### Calculated elastic constant C12, shear modulus and elastic constant C11 of crystals that contain arsenic

We calculated the elastic constant C12, shear modulus and elastic constant C11 of 6 crystals that contain arsenic. The calculations used PET-OMat-S and were run in UPET.

```json
[
  {"crystal": "TaAs", "structure": "I4_1md", "C12 (GPa)": 155.93, "shear modulus (GPa)": 94.70, "C11 (GPa)": 278.7},
  {"crystal": "MnCoAs", "structure": "half-Heusler", "C12 (GPa)": 108.04, "shear modulus (GPa)": 52.35, "C11 (GPa)": 196.2},
  {"crystal": "In3AsPN", "structure": "P3m1", "C12 (GPa)": 42.51, "shear modulus (GPa)": 26.90, "C11 (GPa)": 96.8},
  {"crystal": "AlGa2AsP2", "structure": "P3m1", "C12 (GPa)": 42.47, "shear modulus (GPa)": 45.00, "C11 (GPa)": 138.8},
  {"crystal": "In4AsP2N", "structure": "R3m", "C12 (GPa)": 40.65, "shear modulus (GPa)": 29.02, "C11 (GPa)": 100.0},
  {"crystal": "GaIn4Sb2As3", "structure": "R3m", "C12 (GPa)": 29.24, "shear modulus (GPa)": 23.23, "C11 (GPa)": 78.4}
]
```

The elastic constant C11 and the shear modulus rank the crystals in the same order throughout. The mean shear modulus is 26.38 GPa for the 3 crystals that contain indium, and 64.02 GPa for the others.

The calculations give no answer on whether all these crystals can be made. Some of them are only hypothetical.